## Computed band gaps, crystals that contain magnesium

Calculated band gaps for 12 crystals that contain magnesium are tabulated here. Method: rSCAN, program: Quantum ESPRESSO 7.5. Geometries come from an earlier relaxation with PBE. Mean atomic mass comes from the formula alone, not from the calculations.

```
crystal	structure	mean atomic mass (u)	band gap (eV)
MgZn2O3	Imm2	33.8	1.914
MgZnO2	R-3m	30.4	3.077
SrCa2MgSi2	Pmc2_1	41.4	0.350
MgSiO3	R32	20.1	5.475
MgF2	fluorite	20.8	7.004
MgZnO2	P4/mmm	30.4	2.154
MgO	zinc blende	20.2	4.066
CaMgF4	P4/mmm	23.4	6.891
MgZn3O4	P-43m	35.6	1.757
MgZn3O4	P3m1	35.6	1.625
MgZnO2	P3m1	30.4	2.234
MgCo2O3	Imm2	31.7	0.486
```

The mean atomic mass tends to fall as the band gap rises, with some exceptions. MgF2 and MgSiO3 run against this: MgF2 has the larger band gap (7.004 eV against 5.475 eV), yet its mean atomic mass is higher, 20.8 u against 20.1 u. Of the entries, 9 contain oxygen. Their band gap averages 2.532 eV, that of the others 4.748 eV. The band gap ranges from 0.350 eV for SrCa2MgSi2 to 7.004 eV for MgF2.